# Computed volume per atom and density of selected crystals that contain gallium

The following table summarises the volume per atom and density of 20 crystals that contain gallium, each calculated with PBE as implemented in VASP 6.6.1.

<table>
<tr><th>crystal</th><th>volume per atom (Å³)</th><th>density (g/cm³)</th></tr>
<tr><td>AlGa2SbN2 (P3m1)</td><td>16.89</td><td>5.18</td></tr>
<tr><td>AlGa2BiAs2 (I-4m2)</td><td>26.64</td><td>5.46</td></tr>
<tr><td>GaB3As4 (R3m)</td><td>16.15</td><td>5.16</td></tr>
<tr><td>Ga4SbAs3 (R3m)</td><td>25.33</td><td>5.13</td></tr>
<tr><td>YAl2Ga4SbN8 (I-4m2)</td><td>13.12</td><td>5.18</td></tr>
<tr><td>Ga6SbAs3PN (Cm)</td><td>21.85</td><td>5.13</td></tr>
<tr><td>GaIn5As6 (P3m1)</td><td>28.66</td><td>5.28</td></tr>
<tr><td>AlGaO3 (R3m)</td><td>9.87</td><td>4.87</td></tr>
<tr><td>V4GaS8 (F-43m)</td><td>17.70</td><td>3.82</td></tr>
<tr><td>AlGa2AsN2 (I-4m2)</td><td>14.58</td><td>5.11</td></tr>
<tr><td>LiGaSeS (Cm)</td><td>22.27</td><td>3.50</td></tr>
<tr><td>GaIn3As3P (Pm)</td><td>27.32</td><td>5.09</td></tr>
<tr><td>GaBiO3 (R32)</td><td>13.40</td><td>8.10</td></tr>
<tr><td>SrGaSnH (P3m1)</td><td>22.59</td><td>5.09</td></tr>
<tr><td>Ga2TeS (Pmn2_1)</td><td>28.69</td><td>4.33</td></tr>
<tr><td>AlGa3P4 (Amm2)</td><td>20.86</td><td>3.58</td></tr>
<tr><td>Ga3Ge2 (P4/mbm)</td><td>19.74</td><td>5.96</td></tr>
<tr><td>Al2GaInP4 (Cm)</td><td>22.13</td><td>3.40</td></tr>
<tr><td>GaFeF5 (Immm)</td><td>13.29</td><td>3.94</td></tr>
<tr><td>La3Ga (Cu3Au type)</td><td>30.24</td><td>6.68</td></tr>
</table>

Among the crystals in the table, GaBiO3 has the highest density (8.10 g/cm³) and Al2GaInP4 has the lowest density (3.40 g/cm³). We find no clear connection between the density and the volume per atom for these crystals.

The density is set by the mean atomic mass and the volume per atom: their ratio, in u per Å³, multiplied by 1.6605 gives g/cm³. If the table is split into the 3 crystals that contain sulfur and the others, the mean density is 3.88 g/cm³ for the first group and 5.20 g/cm³ for the second. YAl2Ga4SbN8 and Ga6SbAs3PN have nearly the same density (5.18 g/cm³ and 5.13 g/cm³), but their volume per atom differs clearly: 13.12 Å³ for YAl2Ga4SbN8 and 21.85 Å³ for Ga6SbAs3PN.